A survey of films that contain aluminium by calculated ionisation energy and surface energy

In what follows, 17 films that contain aluminium are compared by their ionisation energy and surface energy, all calculated with PBEsol in VASP.

| crystal | crystal structure | film | ionisation energy (eV) | surface energy (J/m²) |
|---|---|---|---|---|
| Sc2Al2InN5(100) | C2/m | 8.8 Å | 4.0 | 2.821 |
| AlGaInN3(11-20) | P3m1 | 9.8 Å | 5.4 | 1.589 |
| Sc3AlN4(100) | I4/mmm | 11.0 Å | 3.7 | 1.227 |
| SrAlSnH(11-20) | P3m1 | 8.9 Å | 3.9 | 0.833 |
| Al2GaAs3(100) | I-4m2 | 10.0 Å | 5.2 | 0.782 |
| Al5AsP2N2(11-20) | R3m | 5.4 Å | 5.2 | 0.722 |
| Al4SbAs3(010) | Cm | 10.3 Å | 5.2 | 0.721 |
| Al3GaInP5(11-20) | R3m | 3.9 Å | 5.8 | 0.707 |
| AlFeF5(100) | Immm | 7.2 Å | 4.7 | 0.654 |
| Al2SbP(11-20) | R3m | 10.3 Å | 5.0 | 0.625 |
| AlInCu2O4(10-10) | P-3m1 | 8.0 Å | 4.9 | 0.623 |
| Al2InSb3(100) | Imm2 | 8.9 Å | 4.8 | 0.550 |
| AlIn4Sb2P3(010) | R3m | 8.6 Å | 5.0 | 0.532 |
| AlGa2Sb3(100) | Imm2 | 4.3 Å | 4.9 | 0.497 |
| AlGaInSb3(11-20) | P3m1 | 4.4 Å | 5.0 | 0.438 |
| AlGaAsN(11-20) | R3m | 7.0 Å | 4.9 | 0.235 |
| AlAuTe2(11-20) | P3m1 | 4.4 Å | 5.5 | 0.084 |

- Within this set, knowing the surface energy gives no clear indication of the ionisation energy.
- The surface energy ranges from 0.084 J/m² for AlAuTe2(11-20) to 2.821 J/m² for Sc2Al2InN5(100).
- Averaged over the 5 crystals that contain nitrogen, the surface energy comes to 1.319 J/m², while the others average 0.587 J/m².